We ran PBE calculations in VASP 6.6.1 for 18 crystals of space group I4_1/amd, and the table shows the resulting volume per atom and density of states near the Fermi level.

| crystal | volume per atom (Å³) | DOS within 0.2 eV of the Fermi level (states/eV per atom) |
|---|---|---|
| BaSi2 | 25.74 | 0.33 |
| BaO2 | 25.38 | 1.82 |
| PdS2 | 22.03 | 0.74 |
| LaSi2 | 21.74 | 0.50 |
| Ge | 19.44 | 0.41 |
| ZrC2 | 16.93 | 0.61 |
| NbAl | 16.93 | 0.57 |
| PdF2 | 15.67 | 0.71 |
| PdPt | 15.40 | 2.00 |
| PdO2 | 12.89 | 0.56 |
| Mo2N | 12.12 | 0.71 |
| FeCu | 11.82 | 0.84 |
| WB | 10.50 | 0.31 |
| MoB | 10.40 | 0.34 |
| TiNbN2 | 10.22 | 0.48 |
| LiTiO2 | 8.81 | 0.32 |
| CrB | 8.34 | 0.55 |
| FeB | 8.02 | 0.68 |

The largest volume per atom in this set belongs to BaSi2 (25.74 Å³). The smallest belongs to FeB (8.02 Å³). If you compare density of states near the Fermi level with volume per atom row by row, no consistent trend shows up. Grouping the rows helps here: the crystals that contain boron, 4 in all, have a mean volume per atom of 9.31 Å³, and the others have a mean of 16.79 Å³.